## Table of degree of spin polarisation near the Fermi level and volume per atom for crystals of space group I4/mmm

I ran PBE calculations in Quantum ESPRESSO 7.5 for 6 crystals of space group I4/mmm, and the table collects the resulting degree of spin polarisation near the Fermi level and volume per atom.

```json
[
  {"crystal": "BaCrSb2", "degree of spin polarisation (%)": 78.88, "volume per atom (Å³)": 31.217},
  {"crystal": "SrMnSn2", "degree of spin polarisation (%)": 15.94, "volume per atom (Å³)": 28.436},
  {"crystal": "ScMn5Sn2C2", "degree of spin polarisation (%)": 34.83, "volume per atom (Å³)": 14.225},
  {"crystal": "MnNi4Ag3", "degree of spin polarisation (%)": 59.61, "volume per atom (Å³)": 13.783},
  {"crystal": "Ni3Pt2", "degree of spin polarisation (%)": 65.31, "volume per atom (Å³)": 12.911},
  {"crystal": "Fe2CoNi", "degree of spin polarisation (%)": 68.40, "volume per atom (Å³)": 11.359}
]
```

The highest degree of spin polarisation near the Fermi level in the table belongs to BaCrSb2 (78.88 %), and the lowest to SrMnSn2 (15.94 %). Comparing the volume per atom with the degree of spin polarisation near the Fermi level across the table, no obvious trend shows up.